For 12 crystals of three elements, we calculated the elastic constant C12 and density with PET-OMat-S, using UPET 0.3.1, and collect the results in the following table. Unlike the other columns, the mean atomic mass does not come from the calculations but simply from the formula.

\begin{tabular}{lrrrr}
\hline
crystal & structure & C12 (GPa) & mean atomic mass (u) & density (g/cm³) \\
\hline
InAu2Pd & P4/mmm & 113.2 & 154 & 14.2 \\
TiAgPt2 & P4/mmm & 162.0 & 136 & 14.2 \\
La6AlSb & P4/mmm & 30.1 & 123 & 6.5 \\
TiTaCu2 & P4/mmm & 144.5 & 89 & 10.0 \\
In7As5P2 & R3m & 32.0 & 89 & 5.1 \\
BaIn2Si2 & P4mm & 21.1 & 85 & 4.3 \\
LiAg3Cl4 & P-43m & 25.8 & 59 & 3.8 \\
FeCoNi2 & P-3m1 & 141.4 & 58 & 8.8 \\
Si3Sn2C & P3m1 & 43.3 & 56 & 4.3 \\
BaZrO3 & cubic perovskite & 79.6 & 55 & 6.0 \\
Zn2Ni6C & Fm-3m & 139.8 & 55 & 8.5 \\
ZrV4N5 & R-3m & 172.1 & 37 & 6.4 \\
\hline
\end{tabular}

Looking down the table, one sees that the density mostly follows the elastic constant C12: crystals with a higher elastic constant C12 usually have a higher density. A comparison of ZrV4N5 with InAu2Pd runs against this tendency: ZrV4N5 has a higher elastic constant C12 (172.1 GPa against 113.2 GPa), and yet its density, 6.4 g/cm³, is lower than the 14.2 g/cm³ of InAu2Pd. Among the crystals in the table, ZrV4N5 has the highest elastic constant C12 (172.1 GPa) and BaIn2Si2 has the lowest elastic constant C12 (21.1 GPa).